Here we compare effective electron mass and minimum direct gap for 12 crystals that contain germanium. The values come from calculations with LDA, run in GPAW. Each crystal structure was first relaxed with r2SCAN, then used in these calculations.

| crystal | electron mass (mₑ) | minimum direct gap (eV) |
|---|---|---|
| SiGe2 (Imma) | 0.17 | 0.342 |
| GeSn2Te2Se (P3m1) | 0.40 | 0.443 |
| Ge5Te4S (Cm) | 0.23 | 0.696 |
| Zn2GeSnO6 (R3) | 0.20 | 1.457 |
| HfTiGe2O6 (Fm-3m) | 0.27 | 1.652 |
| ZrPtGe (half-Heusler) | 1.10 | 1.780 |
| BaGe2O5 (P-1) | 0.31 | 2.219 |
| SrGe2O5 (P-1) | 0.32 | 2.370 |
| Hf2TiGeO8 (Cm) | 5.09 | 3.038 |
| ZrGeO4 (P4/nbm) | 1.05 | 3.544 |
| Mg2TiGeO6 (Cc) | 0.52 | 3.746 |
| GeC3O8 (C2) | 0.91 | 4.284 |

- At the top of the range is Hf2TiGeO8, with the largest effective electron mass: 5.09 mₑ. At the bottom is SiGe2, with 0.17 mₑ.
- Crystals with a larger effective electron mass mostly have a larger minimum direct gap as well. The trend is not strict.
- One exception is GeSn2Te2Se compared with HfTiGe2O6. The effective electron mass of GeSn2Te2Se is larger (0.40 mₑ against 0.27 mₑ). Its minimum direct gap, 0.443 eV, is still smaller than the 1.652 eV of HfTiGe2O6.